The table lists the formation energy, effective hole mass, lattice parameter a and density of 6 crystals of space group Pc. All values were calculated with r2SCAN+rVV10 in VASP.

\begin{tabular}{lrrrr}
\hline
crystal & formation energy (eV/atom) & hole mass (mₑ) & a (Å) & density (g/cm³) \\
\hline
Li2MgSnS4 & -1.2705 & 0.81 & 6.4239 & 2.689 \\
Li2MnSnS4 & -1.1305 & 0.90 & 6.4192 & 3.011 \\
Li2ZnSnS4 & -1.0982 & 0.77 & 6.3654 & 3.207 \\
Al4As3P & -0.6348 & 0.29 & 6.8743 & 3.413 \\
Ga4As3P & -0.4496 & 0.15 & 6.8508 & 5.072 \\
GeSnSeS & -0.3852 & 0.83 & 7.7294 & 5.183 \\
\hline
\end{tabular}

Sorted by formation energy, the crystals stand in the same order as sorted by density. There is no exception. Crystals that contain lithium: 3 entries, mean density 2.969 g/cm³. All others: mean density 4.556 g/cm³. Some of these crystals exist only as calculations. Whether all of them can be made is not shown here.